**Computed formation energy, density of states near the Fermi level and lattice parameter a for a set of crystals of space group P-6m2 that contain chlorine**

Listed here are 6 crystals of space group P-6m2 that contain chlorine together with their formation energy, density of states near the Fermi level and lattice parameter a, as calculated in SIESTA at the LDA level.

| crystal | formation energy (eV/atom) | DOS within 0.2 eV of the Fermi level (states/eV per atom) | a (Å) |
|---|---|---|---|
| Na2NCl | -1.1439 | 0.3 | 3.7999 |
| NbSbP2Cl2 | -0.3039 | 0.5 | 3.1909 |
| TaAsCl | -0.6757 | 0.5 | 3.0573 |
| WMoP2Cl2 | -0.3835 | 0.7 | 3.0135 |
| WPCl | -0.1800 | 0.6 | 2.9933 |
| ReMoP2Cl2 | -0.0019 | 0.8 | 2.9694 |

The formation energy ranges from -1.1439 eV/atom for Na2NCl to -0.0019 eV/atom for ReMoP2Cl2. As a rule, though not always, a higher formation energy comes with a smaller lattice parameter a. The tendency does not hold for NbSbP2Cl2 and TaAsCl. Although NbSbP2Cl2 has a higher formation energy (-0.3039 eV/atom, against -0.6757 eV/atom for TaAsCl), its lattice parameter a of 3.1909 Å is larger than the 3.0573 Å of TaAsCl.